# Mean nearest-neighbour distance, band gap, density of states near the Fermi level and transverse speed of sound for a set of crystals of three elements

Each of the 11 crystals of three elements in the table was calculated with PBEsol using VASP, and the columns give their mean nearest-neighbour distance, band gap, density of states near the Fermi level and transverse speed of sound.

```
crystal   structure  mean nearest-neighbour distance (Å)  band gap (eV)  DOS within 0.2 eV of the Fermi level (states/eV per atom)  transverse speed of sound (km/s)
CaRh2Ge2     I4/mmm                               2.5813          0.000                                                        0.3                             2.902
Hf3BN2         Immm                               2.2850          0.000                                                        0.2                             3.688
YZrHf2        P-6m2                               3.1293          0.000                                                        0.9                             2.250
ScInPd2     Heusler                               2.8091          0.000                                                        0.5                             2.158
CoPtSi2      Pmc2_1                               2.2905          0.000                                                        0.2                             3.191
Ta2NbN3        Amm2                               2.2108          0.000                                                        0.1                             4.382
MoSiGe       P4/nmm                               2.5968          0.000                                                        0.1                             4.612
LuZrHf2        Pmm2                               3.1308          0.000                                                        0.8                             2.213
CuAuGe2       P-3m1                               2.5300          0.000                                                        0.3                             1.714
Ti2NiW       P4/mmm                               2.6449          0.000                                                        0.9                             2.490
LuVHg          I4mm                               2.9482          0.000                                                        1.0                             1.698
```

Of the crystals listed, MoSiGe has the highest transverse speed of sound, 4.612 km/s, and LuVHg the lowest, 1.698 km/s. If the crystals are compared in pairs, the one with the higher transverse speed of sound mostly has the lower density of states near the Fermi level. The trend does not hold for Ti2NiW and CuAuGe2. With 2.490 km/s, Ti2NiW has the higher transverse speed of sound (against 1.714 km/s for CuAuGe2), but its density of states near the Fermi level is higher: 0.9 states/eV per atom against 0.3 states/eV per atom. In transverse speed of sound, CuAuGe2 and LuVHg hardly differ (1.714 km/s against 1.698 km/s). In density of states near the Fermi level, however, they are well apart, at 0.3 states/eV per atom and 1.0 states/eV per atom.